The table below lists 7 point defects in crystals that contain strontium with their maximum atomic spin moment and gap between filled and empty levels, all of them calculated with LAK in VASP. All crystal structures had been relaxed with r2SCAN before these calculations were run.

| crystal | crystal structure | defect | max. spin moment of an atom (μB) | gap between filled and empty levels (eV) |
|---|---|---|---|---|
| SrCl2 | fluorite | Cl vacancy, cell of 23 atoms | 0.026 | 0.784 |
| SrMg2N2 | P4mm | C-doped, cell of 40 atoms | 0.323 | 1.018 |
| SrHfSb2Te2 | P4mm | Hf-on-Sb antisite, cell of 24 atoms | 0.383 | 0.000 |
| SrTiO3 | I4/mcm | 16.7% N | 0.578 | 0.000 |
| SrWO4 | I4_1/a | 12.5% N | 0.551 | 1.347 |
| Sr3P2O8 | R-3m | Sr vacancy (6-fold site), cell of 51 atoms | 0.128 | 0.032 |
| SrMoO4 | I4_1/a | Sr vacancy, cell of 23 atoms | 0.522 | 0.729 |

Sorting by maximum atomic spin moment leaves the gaps between filled and empty levels scattered, so for this set there is no clear link between them.